Below are the mean nearest-neighbour distance, minimum optical phonon frequency, maximum zone-centre phonon frequency without LO shift and density for 13 crystals of three elements. All values were calculated with PET-MAD-S 1.6 using UPET.

```
crystal    structure  mean nearest-neighbour distance (Å)  min. optical phonon at Γ (cm⁻¹)  max. phonon at Γ, no LO shift (cm⁻¹)  density (g/cm³)
RbAgS         P4/nmm                                2.926                             57.4                                   211              4.9
Ca5Br8Cl2       P4/n                                2.921                             33.9                                   230              3.7
MgZnTe2        P-4m2                                2.693                             59.3                                   276              4.6
Ta2Si3Ge        P4mm                                2.665                            125.5                                   325              9.8
InCu2Ag         P3m1                                2.638                             12.6                                   184              9.4
SrHfAs6           Cm                                2.577                             50.8                                   258              6.6
Si2GeSn        P-4m2                                2.478                             86.5                                   377              4.2
Zr3HfN4         C2/m                                2.269                            121.6                                   499              8.8
HfSiO         P4/nmm                                2.225                            111.9                                   542              9.5
TaW2N3           R32                                2.195                            145.3                                   514             15.8
ScGaN2          R-3m                                2.163                            142.8                                   674              5.7
GeSn2N4        I-42d                                1.909                             89.6                                   787              6.4
B5PN4            R3m                                1.585                            217.4                                  1187              3.4
```

A higher maximum zone-centre phonon frequency without LO shift mostly goes with a smaller mean nearest-neighbour distance in this table. Compare Ca5Br8Cl2 with InCu2Ag. The maximum zone-centre phonon frequency without LO shift of Ca5Br8Cl2 is higher (230 cm⁻¹ against 184 cm⁻¹), while its mean nearest-neighbour distance is larger (2.921 Å against 2.638 Å). Likewise, Ta2Si3Ge does not fit the pattern when set beside SrHfAs6. Its maximum zone-centre phonon frequency without LO shift is higher (325 cm⁻¹ against 258 cm⁻¹), yet the mean nearest-neighbour distance of Ta2Si3Ge is larger than that of SrHfAs6, 2.665 Å against 2.577 Å.